Calculations with PBE+D3(BJ) in CP2K gave the density and lattice parameter a shown here. The set covers 8 crystals of space group Pm-3m that contain nitrogen. Mean atomic mass is a property of the formula, not an output of the calculations.

| crystal | mean atomic mass (u) | density (g/cm³) | a (Å) |
|---|---|---|---|
| Zn3SbN | 66 | 7.13 | 4.259 |
| Ca3SbN | 51 | 3.79 | 4.821 |
| Sr3SbN | 80 | 4.77 | 5.176 |
| Sr3BiN | 97 | 5.66 | 5.224 |
| Ba3PN | 91 | 4.77 | 5.417 |
| Ba3AsN | 100 | 5.13 | 5.452 |
| Ba3SbN | 110 | 5.37 | 5.533 |
| Ba3BiN | 127 | 6.10 | 5.572 |

A higher mean atomic mass usually goes with a larger lattice parameter a in this table. Compare Zn3SbN and Ca3SbN. Zn3SbN has the higher mean atomic mass, 66 u against 51 u. Its lattice parameter a, 4.259 Å, is still smaller than the 4.821 Å of Ca3SbN.